For each of 7 crystals that contain arsenic, the minimum optical phonon frequency and elastic constant C44 were calculated using SevenNet-l3i5 as implemented in SevenNet, and the results are collected in the following table.

\begin{tabular}{lrrr}
\hline
crystal & structure & min. optical phonon at Γ (cm⁻¹) & C44 (GPa) \\
\hline
LiAg2As & Heusler & 38 & 24.0 \\
SrCoNiAs2 & I-4m2 & 51 & 27.5 \\
Eu2Sc2As2C & P-6m2 & 46 & 27.8 \\
Mg4AsI5 & P-62m & -129 & 13.8 \\
YCd4AsO4 & P4/mmm & 50 & 21.3 \\
Mn3Ni3AsP2 & P-6 & 134 & 64.8 \\
Al4AsP3 & R3m & 69 & 33.5 \\
\hline
\end{tabular}

There is a broad tendency for the elastic constant C44 to increase with the minimum optical phonon frequency: entries with a higher minimum optical phonon frequency mostly show a higher elastic constant C44. The trend does not hold for SrCoNiAs2 and Eu2Sc2As2C. The minimum optical phonon frequency is higher for SrCoNiAs2 (51 cm⁻¹) than for Eu2Sc2As2C (46 cm⁻¹), but the elastic constant C44 of SrCoNiAs2, 27.5 GPa, is lower than the 27.8 GPa of Eu2Sc2As2C. Across the table, the minimum optical phonon frequency is highest for Mn3Ni3AsP2 (134 cm⁻¹) and lowest for Mg4AsI5 (−129 cm⁻¹). Imaginary phonon frequencies are listed here as negative numbers. Their presence shows that the structure is not stable in the form considered.